# Table of calculated outward shift of the neighbours and maximum shift of a host atom for point defects in crystals that contain cadmium

All values of outward shift of the neighbours and maximum shift of a host atom in the table refer to 10 point defects in crystals that contain cadmium and were computed with LAMMPS at the Stillinger-Weber level.

```
crystal     crystal structure                                                                               defect  mean outward shift of neighbours (Å)  max. shift of a host atom (Å)
Cd5HgSeS5                P31m                                           Cd vacancy (next to 4 S), cell of 35 atoms                                  0.01                            0.0
Cd5Se2S3                  R3m                                           Se vacancy (site 1 of 2), cell of 29 atoms                                 −0.04                            0.1
HgCdTe2                  P3m1                          Cd-on-Te antisite (next to 1 Cd and 3 Hg), cell of 36 atoms                                 −0.04                            0.1
Cd2SeS                  P-4m2                                                   S-on-Se antisite, cell of 32 atoms                                 −0.06                            0.1
CdZnS2                   P3m1                                    Zn-on-Cd antisite (site 3 of 3), cell of 36 atoms                                 −0.12                            0.1
Zn3Cd2SeS4                R3m                                           Zn vacancy (site 3 of 3), cell of 29 atoms                                 −0.22                            0.7
Zn3Cd2S5                  R3m                                           Zn vacancy (site 3 of 3), cell of 29 atoms                                 −0.32                            0.3
Cd7Te2S5                  R3m                                            S vacancy (site 2 of 5), cell of 41 atoms                                 −0.39                            1.5
ZnCd3S4                 P-42m  Cd vacancy (site 2 of 2), −0.5% biaxial strain in the (001) plane, cell of 31 atoms                                 −0.46                            0.5
Zn3Cd4SeS6                R3m                                           Cd vacancy (site 1 of 4), cell of 41 atoms                                 −0.47                            0.5
```

- The largest outward shift of the neighbours in the table is found for the Cd vacancy in Cd5HgSeS5, at 0.01 Å, and the smallest for the Cd vacancy in Zn3Cd4SeS6, at −0.47 Å.
- A smaller maximum shift of a host atom is mostly found in crystals whose outward shift of the neighbours is larger.
- This trend does not hold for every pair, however. Of the S vacancy in Cd7Te2S5 and the Cd vacancy in Zn3Cd4SeS6, the S vacancy in Cd7Te2S5 has the larger outward shift of the neighbours (−0.39 Å against −0.47 Å), yet its maximum shift of a host atom (1.5 Å) is larger than that of the Cd vacancy in Zn3Cd4SeS6 (0.5 Å).
- The 5 crystals that contain zinc have a mean outward shift of the neighbours of −0.32 Å, while the remaining ones average −0.10 Å.